# Maximum atomic spin moment and gap between filled and empty levels across a set of point defects in crystals that contain oxygen

Below, 14 point defects in crystals that contain oxygen are compared by their maximum atomic spin moment and gap between filled and empty levels, each calculated with HSE06 as implemented in VASP. We used crystal structures relaxed earlier with PBE.

| crystal | crystal structure | defect | max. spin moment of an atom (μB) | gap between filled and empty levels (eV) |
|---|---|---|---|---|
| Li3PO4 | Pmn2_1 | Li vacancy (site 1 of 2), cell of 31 atoms | 0.143 | 0.0 |
| Na3BrO | Pm-3m | S-doped, cell of 40 atoms | 0.210 | 0.3 |
| SiO2 | P3_221 | 16.7% Al | 0.223 | 0.0 |
| SrCaW2O8 | I-4 | Ta-doped, cell of 24 atoms | 0.335 | 0.3 |
| TeO2 | P4_32_12 | P-doped, cell of 24 atoms | 0.345 | 1.0 |
| Li16Nb2N8O | R-3 | N vacancy (site 1 of 2), cell of 26 atoms | 0.377 | 0.0 |
| MgZn3O4 | P3m1 | N-doped, cell of 32 atoms | 0.455 | 0.0 |
| PdSeO3 | – | Se vacancy, sheet, cell of 19 atoms | 0.594 | 2.2 |
| Ba2ZrTiO6 | Fm-3m | 16.7% N | 0.630 | 0.0 |
| ZrV2H2O6 | – | H vacancy, sheet, cell of 32 atoms | 0.931 | 3.4 |
| Cs2TiGe3O9 | P6_3/m | Ge vacancy, cell of 29 atoms | 0.979 | 0.2 |
| CaSO4 | F-43m | S vacancy, cell of 23 atoms | 1.283 | 3.4 |
| CrBiO3 | R32 | Bi vacancy, cell of 29 atoms | 2.973 | 0.2 |
| FeBO3 | R-3c | Zn-doped, cell of 40 atoms | 4.255 | 0.0 |

Of all entries, Zn-doped FeBO3 shows the largest maximum atomic spin moment, 4.255 μB, and the Li vacancy in Li3PO4 the smallest, 0.143 μB. Within this table, the gap between filled and empty levels and the maximum atomic spin moment show no clear relation to each other.